### Numerical experiment: distance to the site's neighbours and change in volume per atom of gold-doped crystals

The following table gives the distance to the site's neighbours and change in volume per atom of 15 gold-doped crystals. The values are results of SevenNet-0 calculations carried out in SevenNet.

```
crystal     crystal structure                                                                 defect  mean distance to neighbours (Å)  change in volume (%)
MgIn3Pt2                  R3m                                             Au-doped, cell of 24 atoms                            2.864                  1.13
PdPb2                  I4/mcm                                             Au-doped, cell of 24 atoms                            3.065                  1.24
CaMg3H8                  Immm                                             Au-doped, cell of 24 atoms                            1.707                 −0.56
Hf2NiPtGe2              P-4m2                                             Au-doped, cell of 24 atoms                            2.694                  2.80
Al2O3                    R-3c                                             Au-doped, cell of 40 atoms                            2.197                  2.67
VPt3                   I4/mmm                                             Au-doped, cell of 32 atoms                            2.810                  0.57
Co4NiSi10                C2/m                                             Au-doped, cell of 30 atoms                            2.578                  3.99
FeNiPt2                P4/mmm                                             Au-doped, cell of 32 atoms                            2.729                  1.47
MgRh2O4                spinel                                             Au-doped, cell of 56 atoms                            2.235                  1.04
MgCdSn2O6                  R3                                             Au-doped, cell of 40 atoms                            2.519                  2.27
Al                     I4/mmm                                             Au-doped, cell of 36 atoms                            2.862                 −0.11
Si2N2O                 Cmc2_1                                             Au-doped, cell of 40 atoms                            2.015                  2.38
MnPt5P                 P4/mmm                                             Au-doped, cell of 28 atoms                            2.619                  0.73
Al2NiRu               Heusler                                             Au-doped, cell of 32 atoms                            2.658                  1.57
MgCdTe2                   R3m  Au-doped, +0.75% biaxial strain in the (0001) plane, cell of 28 atoms                            2.746                 −0.33
```

The largest change in volume per atom belongs to Au-doped Co4NiSi10 (3.99 %) and the smallest to Au-doped CaMg3H8 (−0.56 %). Between change in volume per atom and distance to the site's neighbours the table reveals no consistent trend.